Crystals of space group Pm: calculated Poisson's ratio and volume per atom

The table lists Poisson's ratio and volume per atom for 7 crystals of space group Pm. All values were calculated with PET-MAD-S 1.6 in UPET.

```
crystal      Poisson's ratio  volume per atom (Å³)
TiVW2C2                0.327                  12.1
In2AsP                 0.306                  27.0
AlGa5As3N3             0.274                  16.3
Y2GaBAs4               0.264                  22.4
Zr2Nb2Si3Ge            0.252                  16.6
Y2GaBP4                0.247                  20.2
TiNb2MoS8              0.170                  19.1
```

The volume per atom and the Poisson's ratio show no clear relation in this table.